**Computed band gaps: crystals that contain barium**

This page collects calculated band gaps for 18 crystals that contain barium. The calculations were carried out in FLEUR at the LDA level. The crystal structures had been relaxed with PBEsol before these calculations. The mean atomic mass is not a calculated result but follows from the formula.

```
crystal,structure,mean atomic mass (u),band gap (eV)
BaPb,Cmcm,172.3,0.000
BaAgBi,P6_3/mmc,151.4,0.000
BaMnAu2,P4/mmm,146.6,0.000
BaZn,CsCl type,101.4,0.000
BaBr2,Pnma,99.0,4.016
BaAgP,P6_3/mmc,92.1,0.000
BaHfN2,R3m,86.0,1.625
Ba2CeWS6,P4/mmm,79.1,0.000
Ba2HfPbO6,P4/mmm,75.6,0.501
BaZrHfPbO6,I-4,71.0,3.278
BaCu2S2,I4/mmm,65.7,0.346
Ba2SnO4,I4/mmm,65.3,2.710
BaCaBr2F2,R3m,62.5,4.406
Ba2HfTiO6,Fm-3m,59.7,2.406
Ba3ZrSn2O9,P-3m1,59.0,2.749
BaLiP,P6_3/mmc,58.4,0.837
Ba2TiO4,I4/mmm,55.2,1.726
BaSr3F8,Pm-3m,46.0,6.308
```

Band gap and mean atomic mass tend to run in opposite directions: where the band gap is larger, the mean atomic mass is mostly lower. BaBr2 and BaLiP go against this. Although the band gap of BaBr2 (4.016 eV) is larger than that of BaLiP (0.837 eV), a higher mean atomic mass is obtained for BaBr2: 99.0 u against 58.4 u.